## Calculated band gap and maximum atomic spin moment for crystals that contain oxygen

Using GPAW with LDA+U, we computed the band gap and maximum atomic spin moment of 16 crystals that contain oxygen. The table gives the values. We did not relax the structures again. They had been relaxed earlier with r2SCAN.

```
crystal              band gap (eV)  max. spin moment of an atom (μB)
MnH4Cl2O2 (C2/m)               3.7                              4.51
MgFe4NiO8 (R3m)                1.2                              4.20
TaFePb2O6 (Pmm2)               0.9                              4.17
Ba2TaFeO6 (P4/mmm)             0.0                              4.16
TaFeO4 (Cmm2)                  1.4                              4.15
BiFeO3 (R3c)                   1.5                              4.12
Sr2FeBiO6 (P4/mmm)             0.0                              4.05
Sr3HfMn2O9 (P4/mmm)            0.0                              3.14
CdCoC2O6 (R-3)                 2.3                              2.64
MgCoO2 (R-3m)                  1.9                              2.62
NbVO4 (I-4m2)                  0.0                              1.84
Sr2NiWO6 (I4/m)                2.8                              1.78
HfVO4 (Pmc2_1)                 1.4                              1.03
HfTiV2O8 (Pm)                  1.3                              1.03
BaCoO3 (P6_3/mmc)              0.0                              0.80
CuSnO3 (R-3)                   0.0                              0.60
```

The maximum atomic spin moment was largest for MnH4Cl2O2 (4.51 μB) and smallest for CuSnO3 (0.60 μB). No clear trend linked the band gap to the maximum atomic spin moment in this set of crystals. The 6 crystals that contain iron had a mean maximum atomic spin moment of 4.14 μB, the others one of 2.00 μB.